## Computed volume per atom and density across crystals of space group P-3m1

For 7 crystals of space group P-3m1, the volume per atom and density were calculated with PBE using Quantum ESPRESSO 7.5, and the table gives the results. The mean atomic mass comes from the chemical formula, not from the calculations.

```
crystal    volume per atom (Å³)  density (g/cm³)  mean atomic mass (u)
Na2LiFeF6                 13.37              2.8                  22.3
K3ScV2O8                  15.80              2.9                  28.0
AlIn2As3                  22.08              6.0                  80.2
Na2TiF6                   13.31              2.9                  23.1
YAl2N3                    10.51              4.9                  30.8
MgPb2F6                   15.66              6.5                  61.4
Ag2Sn3                    25.31              7.5                 114.4
```

In most pairs, the crystal with the larger volume per atom also has the higher mean atomic mass. Compare Na2LiFeF6 with YAl2N3: the volume per atom is 13.37 Å³ against 10.51 Å³, while the mean atomic mass is 22.3 u against 30.8 u, so Na2LiFeF6 has the lower mean atomic mass despite the larger volume per atom. Ag2Sn3 has the largest volume per atom, 25.31 Å³, while YAl2N3 has the smallest, 10.51 Å³.